**The change in volume per atom and distance to the site's neighbours of point defects in crystals that contain sulfur from calculation**

The table that follows gives calculated values of change in volume per atom and distance to the site's neighbours for 10 point defects in crystals that contain sulfur. All calculations were run in SevenNet 0.13.0 with SevenNet-0+D3(BJ).

| crystal | crystal structure | defect | change in volume (%) | mean distance to neighbours (Å) |
|---|---|---|---|---|
| TiSnS4 | P3m1 | V-doped, cell of 24 atoms | −3.2 | 2.37 |
| Mo4Se3S5 | P3m1 | Fe-doped, cell of 36 atoms | −0.1 | 2.38 |
| HfTiSn2S8 | P3m1 | Ga-doped, cell of 36 atoms | −0.9 | 2.46 |
| WMoSe2S2 | Pm | Ta-doped, cell of 24 atoms | 0.7 | 2.50 |
| In4Te2SeS | P3m1 | P-doped, cell of 32 atoms | −0.6 | 2.55 |
| Ga3InS6 | R3 | Ge-doped, cell of 40 atoms | −0.5 | 2.59 |
| WSeS | C2/m | Te-doped, cell of 24 atoms | 1.8 | 2.73 |
| SnSeS | P3m1 | 12.5% Sb | −0.4 | 2.73 |
| W2SeS3 | Pmn2_1 | Bi-doped, cell of 24 atoms | 1.3 | 2.73 |
| Ga4In4Se7S | Pm | 12.5% Pb | 2.0 | 2.76 |

Where the distance to the site's neighbours is larger, the change in volume per atom is usually larger too. Counter to this trend, the distance to the site's neighbours of P-doped In4Te2SeS (2.55 Å) is larger than that of Fe-doped Mo4Se3S5 (2.38 Å), and yet the change in volume per atom of P-doped In4Te2SeS (−0.6 %) is smaller than that of Fe-doped Mo4Se3S5 (−0.1 %). In the case of Ge-doped Ga3InS6 and Ta-doped WMoSe2S2, the trend fails as well. With 2.59 Å, the distance to the site's neighbours of Ge-doped Ga3InS6 is larger than that of Ta-doped WMoSe2S2 (2.50 Å), whereas the change in volume per atom of Ge-doped Ga3InS6, at −0.5 %, is smaller than the 0.7 % of Ta-doped WMoSe2S2. Similar as they are in distance to the site's neighbours (2.37 Å for V-doped TiSnS4, 2.38 Å for Fe-doped Mo4Se3S5), these two crystals are far apart in change in volume per atom (−3.2 % and −0.1 %).